For 10 crystals that contain aluminium we calculated the minimum optical phonon frequency, density of states near the Fermi level and maximum zone-centre phonon frequency without LO shift with PBE in GPAW, and the table collects the results.

| crystal | min. optical phonon at Γ (cm⁻¹) | DOS within 0.2 eV of the Fermi level (states/eV per atom) | max. phonon at Γ, no LO shift (cm⁻¹) |
|---|---|---|---|
| AlB2 (P6/mmm) | 289.1 | 0.13 | 974 |
| ZrAl (P4/mmm) | 231.5 | 0.76 | 277 |
| TaAl (P4/mmm) | 211.1 | 0.39 | 297 |
| LiAl3 (Cu3Au type) | 207.9 | 0.32 | 363 |
| ZrAlB4 (Pmmm) | 151.0 | 0.16 | 932 |
| TaNbAl6 (C2/m) | 141.8 | 0.14 | 363 |
| AlWBi (I4mm) | 113.2 | 0.32 | 294 |
| LuAl2 (cubic Laves) | 109.6 | 0.58 | 415 |
| TaAl2Pt (I4/mmm) | 93.5 | 0.60 | 303 |
| LiAlAg2 (P4/mmm) | 82.7 | 0.25 | 356 |

If you sort by maximum zone-centre phonon frequency without LO shift, the density of states near the Fermi level tends to drop as you go along. It is a tendency, not a strict rule. Not every pair fits. For LuAl2 the maximum zone-centre phonon frequency without LO shift is 415 cm⁻¹ and for LiAlAg2 it is 356 cm⁻¹, so LuAl2 is ahead there. Its density of states near the Fermi level, however, is higher: 0.58 states/eV per atom for LuAl2, 0.25 states/eV per atom for LiAlAg2. Of all the crystals here, ZrAl has the highest density of states near the Fermi level, at 0.76 states/eV per atom, and AlB2 has the lowest, at 0.13 states/eV per atom.